## Point defects in crystals that contain nitrogen: maximum shift of a host atom and outward shift of the neighbours

Below are calculated maximum shift of a host atom and outward shift of the neighbours for 8 point defects in crystals that contain nitrogen. The values come from PBE calculations run in VASP.

```
crystal,crystal structure,defect,max. shift of a host atom (Å),mean outward shift of neighbours (Å)
In2AsN,R3m,"As vacancy, cell of 27 atoms",0.454,-0.194
NaFeN,Cmc2_1,"Fe vacancy, −1% biaxial strain in the (10-10) plane, cell of 23 atoms",0.426,0.143
Al2Ga4P3N3,P3m1,"P-on-N antisite (site 1 of 3), cell of 36 atoms",0.349,0.300
GaIn2As2N,P3m1,"N-on-As antisite (next to 4 In), cell of 24 atoms",0.343,-0.327
Si3N4,P31c,"N-on-Si antisite (site 2 of 2), cell of 28 atoms",0.252,-0.107
AlGa2N3,I-4m2,"N vacancy (next to 4 Ga), cell of 29 atoms",0.132,-0.074
HfTiN,Cmmm,"Ti-on-Hf antisite, cell of 24 atoms",0.067,-0.051
SrN2,I4/mmm,"Sr vacancy, cell of 23 atoms",0.067,0.057
```

The outward shift of the neighbours ranges from −0.327 Å for the N-on-As antisite in GaIn2As2N to 0.300 Å for the P-on-N antisite in Al2Ga4P3N3. No systematic dependence of the maximum shift of a host atom on the outward shift of the neighbours is apparent.